These are calculated values, not measured ones: minimum direct gap, elastic constant C44 and mean nearest-neighbour distance for 17 crystals of two elements, computed with AM05 using VASP. The mean atomic mass follows from the formula alone and was not computed.

| crystal | structure | minimum direct gap (eV) | mean atomic mass (u) | C44 (GPa) | mean nearest-neighbour distance (Å) |
|---|---|---|---|---|---|
| Rb2O | antifluorite | 2.186 | 62 | 3 | 2.934 |
| K2O | antifluorite | 2.426 | 31 | 8 | 2.773 |
| PbS | wurtzite | 1.365 | 120 | 14 | 2.867 |
| CdS | wurtzite | 1.188 | 72 | 16 | 2.533 |
| MgS | wurtzite | 3.431 | 28 | 18 | 2.452 |
| AlSb | wurtzite | 0.977 | 74 | 23 | 2.673 |
| SrS | rock salt | 2.860 | 60 | 26 | 3.002 |
| ZnS | wurtzite | 2.245 | 49 | 29 | 2.326 |
| Y2Se3 | P-3m1 | 1.537 | 83 | 36 | 2.827 |
| AlCl3 | R-3c | 3.359 | 33 | 40 | 2.340 |
| GaP | wurtzite | 1.342 | 50 | 43 | 2.353 |
| AlF3 | R-3c | 7.788 | 21 | 50 | 1.810 |
| SiGe | R-3m | 0.465 | 50 | 50 | 2.399 |
| SiO2 | P3_221 | 6.131 | 20 | 52 | 1.620 |
| BeSe | zinc blende | 4.312 | 44 | 67 | 2.227 |
| GaN | wurtzite | 2.010 | 42 | 93 | 1.944 |
| AlN | wurtzite | 4.184 | 20 | 112 | 1.891 |

- The elastic constant C44 ranges from 3 GPa for Rb2O up to 112 GPa for AlN.
- The mean nearest-neighbour distance and the elastic constant C44 tend to move in opposite directions in this table.
- SrS and K2O go against this: the mean nearest-neighbour distance of SrS is larger (3.002 Å against 2.773 Å), yet its elastic constant C44 is higher (26 GPa against 8 GPa).
- Of these crystals, 5 contain sulfur. Their mean elastic constant C44 is 21 GPa, while the others have a mean of 48 GPa.